Band gap on the k-point mesh and formation energy of crystals that contain bismuth

The following table collects calculated band gap on the k-point mesh and formation energy for 9 crystals that contain bismuth. We obtain them with PBE+U in VASP 6.6.1. Zero stands for any gap under 0.1 eV.

\begin{tabular}{lrr}
\hline
crystal & gap on the k-point mesh (eV) & formation energy (eV/atom) \\
\hline
VAl7Bi4O18 (P2) & 1.69 & -2.782 \\
YV2BiO8 (I-4m2) & 2.96 & -2.680 \\
Fe3BiF12 (Im-3m) & 2.58 & -2.647 \\
TaVBi3O9 (P2\_1) & 1.74 & -2.298 \\
V3BiO6 (Cc) & 1.45 & -2.124 \\
Fe7BiO12 (Cm) & 1.42 & -1.600 \\
Co2Bi3O7 (Cmc2\_1) & 0.00 & -1.433 \\
Fe2CoBiO6 (P2\_1/c) & 0.70 & -1.404 \\
Co7BiO12 (Im-3) & 0.70 & -1.278 \\
\hline
\end{tabular}

The formation energy ranges from -2.782 eV/atom for VAl7Bi4O18 to -1.278 eV/atom for Co7BiO12. The band gap on the k-point mesh and the formation energy tend to move in opposite directions: a larger band gap on the k-point mesh usually comes with a lower formation energy. Fe3BiF12 runs against this tendency: its band gap on the k-point mesh is larger than that of VAl7Bi4O18 (2.58 eV against 1.69 eV), yet its formation energy is higher (-2.647 eV/atom against -2.782 eV/atom). Crystals that contain cobalt, 3 in this table, reach a mean formation energy of -1.372 eV/atom, while the others average -2.355 eV/atom.